Calculated with PET-OMAD-S in UPET, the elastic constant C11, minimum optical phonon frequency and volume per atom of 11 crystals that contain tungsten are collected in the table below. The column of mean atomic mass needs no calculation, since it follows from the formula.

| crystal | structure | C11 (GPa) | mean atomic mass (u) | min. optical phonon at Γ (cm⁻¹) | volume per atom (Å³) |
|---|---|---|---|---|---|
| Ta4WC5 | I4/m | 603.20 | 96.8 | -63 | 10.81 |
| Ta4NbWC6 | P3m1 | 497.06 | 89.4 | 31 | 10.84 |
| HfVWC2 | R3m | 422.36 | 87.5 | 90 | 11.79 |
| TaNb2WC2 | P3m1 | 401.48 | 95.8 | 47 | 13.35 |
| Ru6WMo | P-6m2 | 490.08 | 110.8 | 93 | 13.81 |
| TaW2C | R-3m | 358.67 | 140.2 | 69 | 13.87 |
| RuWGe2 | Heusler | 306.51 | 107.5 | 113 | 14.31 |
| NiW3 | Cu3Au type | 261.60 | 152.6 | 137 | 14.42 |
| NbAl10W | R-3 | 210.50 | 45.5 | 129 | 15.52 |
| BaHf2W2S6 | P4/mmm | 273.72 | 95.9 | -76 | 19.64 |
| Sr2CuWSe6 | Fm-3m | 69.72 | 89.6 | -82 | 23.96 |

In general, a higher elastic constant C11 goes with a smaller volume per atom in this table. An exception is Ru6WMo against HfVWC2: Ru6WMo has the higher elastic constant C11 of the two (490.08 GPa against 422.36 GPa), yet its volume per atom of 13.81 Å³ is larger than that of HfVWC2 (11.79 Å³). As is customary, imaginary phonon frequencies are listed in this table as negative numbers. Any such value indicates that the structure is unstable in this form.